### Crystals that contain magnesium, calculated bulk modulus and volume per atom

Listed below are 9 crystals that contain magnesium together with their bulk modulus and volume per atom. All values were calculated with MACE-MPA-0 using MACE.

```
crystal	structure	bulk modulus (GPa)	volume per atom (Å³)
Sr2MgBiO6	Fm-3m	99.0	14.4
MgZn2CdTe4	P3m1	39.8	32.8
Mg2NbGeO6	R3	134.5	10.8
MgZr2O5	Cmcm	127.4	14.1
MgIn2SnO6	P-6m2	138.5	13.2
Mg4SiGe2SnN8	P1	145.1	12.4
Mg4ZnSe5	C2/m	63.2	20.5
MgSnS2	P4/mmm	55.4	21.9
Mg2SiGeO6	C2/m	183.3	8.9
```

A tendency can be seen for the bulk modulus to be lower in crystals whose volume per atom is larger. This does not hold for every pair. MgIn2SnO6 has a larger volume per atom than Mg2NbGeO6 (13.2 Å³ against 10.8 Å³), but a higher bulk modulus (138.5 GPa against 134.5 GPa). The mean volume per atom is 12.3 Å³ for the 5 crystals that contain oxygen and 21.9 Å³ for all others. Calculations like these leave open whether all listed crystals can be made, since some of them exist only on paper.